Mean nearest-neighbour distance, density, Poisson's ratio and transverse speed of sound of crystals that contain tellurium

Calculated values of the mean nearest-neighbour distance, density, Poisson's ratio and transverse speed of sound for 8 crystals that contain tellurium are collected in the table. The calculations used SevenNet-l3i5 in SevenNet.

```
crystal,structure,mean nearest-neighbour distance (Å),density (g/cm³),Poisson's ratio,transverse speed of sound (km/s)
Zn4TeSeS2,Pm,2.43,4.7,0.34,2.086
Zn4TeSe2S,P-42m,2.46,5.0,0.34,2.021
MnCdTe2,I-42d,2.78,5.1,0.37,1.501
AlInHgTe2Se2,C2,2.58,5.6,0.28,1.547
AlTlCdTe4,I-4,2.74,5.7,0.29,1.416
Al2GaCd3Bi3Te3,Cm,2.78,5.8,0.36,1.378
Cu2HgSiTe4,Pmn2_1,2.61,6.2,0.33,1.649
PdPtTe4,C2/m,2.72,8.7,0.33,1.426
```

Of all the crystals listed, Zn4TeSeS2 has the highest transverse speed of sound (2.086 km/s) and Al2GaCd3Bi3Te3 the lowest (1.378 km/s). On the whole, the transverse speed of sound is lower where the mean nearest-neighbour distance is larger. The tendency does not hold for MnCdTe2 and AlTlCdTe4: MnCdTe2 has the larger mean nearest-neighbour distance, 2.78 Å against 2.74 Å, but a higher transverse speed of sound, 1.501 km/s against 1.416 km/s. For the 3 crystals that contain selenium, the transverse speed of sound averages 1.885 km/s. The other crystals average 1.474 km/s.